For 17 crystals of space group Pm-3m that contain carbon, the table gives the densities of states near the Fermi level. These are calculated values, obtained with PBEsol in SIESTA. The mean atomic mass is included for reference and follows from the formula, not from any calculation.

| crystal | mean atomic mass (u) | DOS within 0.2 eV of the Fermi level (states/eV per atom) |
|---|---|---|
| Ti4C3N | 30.2 | 0.22 |
| V4C3N | 31.7 | 0.58 |
| V3WC4 | 48.1 | 0.53 |
| NbC | 52.5 | 1.04 |
| Ti3WC4 | 46.9 | 0.32 |
| V4CN3 | 32.2 | 0.75 |
| MgAg3C | 72.0 | 0.17 |
| La3AlC | 91.1 | 0.80 |
| La3YC | 103.5 | 1.60 |
| Zr4C3N | 51.9 | 0.20 |
| Ti3AlC | 36.5 | 0.58 |
| Y3PbC | 97.2 | 0.44 |
| TaMo3C4 | 64.6 | 0.53 |
| Ru3SnC | 86.8 | 0.33 |
| Sc4C3N | 28.7 | 0.58 |
| HgRu3C | 103.2 | 1.34 |
| Hf4C3N | 95.5 | 0.17 |

Along Ti4C3N 0.22 states/eV per atom, Zr4C3N 0.20 states/eV per atom, Hf4C3N 0.17 states/eV per atom, where one element moves down its group and the rest stays the same, the density of states near the Fermi level goes down at every step. In this table there is no clear relation between the density of states near the Fermi level and the mean atomic mass.